For 10 crystals that contain chromium, formation energy and volume per atom were calculated with PBE+U, using VASP. The results are tabulated below. Mean atomic mass follows directly from composition and needs no calculation.

\begin{tabular}{lrrr}
\hline
crystal & formation energy (eV/atom) & volume per atom (Å³) & mean atomic mass (u) \\
\hline
Ta2CrO6 (P4\_2/mnm) & -3.05 & 12.1 & 56.65 \\
CrAg2O2F (C2/m) & -1.51 & 13.7 & 53.12 \\
Rb2Cr2O3F2 (Cm) & -2.27 & 19.6 & 40.10 \\
Rb2V2CrO7 (P-42\_1m) & -2.36 & 19.5 & 36.40 \\
CrGa3Ni2O8 (P1) & -1.96 & 10.8 & 36.18 \\
CsCr4O8 (I4/m) & -2.10 & 11.9 & 36.07 \\
Cr4CdO7 (C2/c) & -1.87 & 14.3 & 36.03 \\
TmCrSi2O7 (Cmme) & -3.16 & 10.6 & 35.37 \\
CaCr2O4 (Pnma) & -2.70 & 10.7 & 29.72 \\
Mg3Mn3CrO8 (C2/m) & -2.44 & 10.7 & 27.85 \\
\hline
\end{tabular}

Of all entries, Rb2Cr2O3F2 shows the largest volume per atom (19.6 Å³) and TmCrSi2O7 the smallest (10.6 Å³). Crystals with a higher mean atomic mass mostly have a larger volume per atom as well. An exception: Ta2CrO6 has a higher mean atomic mass than Rb2V2CrO7 (56.65 u, 36.40 u), while its volume per atom of 12.1 Å³ is smaller than the 19.5 Å³ of Rb2V2CrO7. Comparing CrGa3Ni2O8 with Cr4CdO7 gives a further exception. With 36.18 u, the mean atomic mass of CrGa3Ni2O8 is higher than the 36.03 u of Cr4CdO7, but the volume per atom of CrGa3Ni2O8 is smaller: 10.8 Å³ versus 14.3 Å³.